### Table of elastic constant C44, shear modulus, elastic constant C12 and volume per atom for crystals of two elements

This entry records elastic constant C44, shear modulus, elastic constant C12 and volume per atom of 6 crystals of two elements. The values were calculated with LDA, using SIESTA 5.4.2. LDA usually gives volumes slightly smaller than measured, and so densities slightly too high.

```
crystal   structure  C44 (GPa)  shear modulus (GPa)  C12 (GPa)  volume per atom (Å³)
PtSn2      fluorite      18.43                   23         88                 22.25
Mg3Sn    Cu3Au type      27.98                   30         31                 21.40
PtTe2          Pa-3      33.80                   33         90                 23.98
TiAs      rock salt      41.98                   70         37                 16.61
Hf3N4         I-43d      45.39                   17        129                 14.78
RuO2           Pa-3     188.02                  172        243                  9.17
```

In most pairs of crystals, the one with the larger volume per atom had the lower elastic constant C44. Against this tendency, PtTe2 had a larger volume per atom than PtSn2 (23.98 Å³ and 22.25 Å³) but a higher elastic constant C44 (33.80 GPa and 18.43 GPa). Of the crystals listed, PtTe2 had the largest volume per atom, 23.98 Å³, and RuO2 the smallest volume per atom, 9.17 Å³.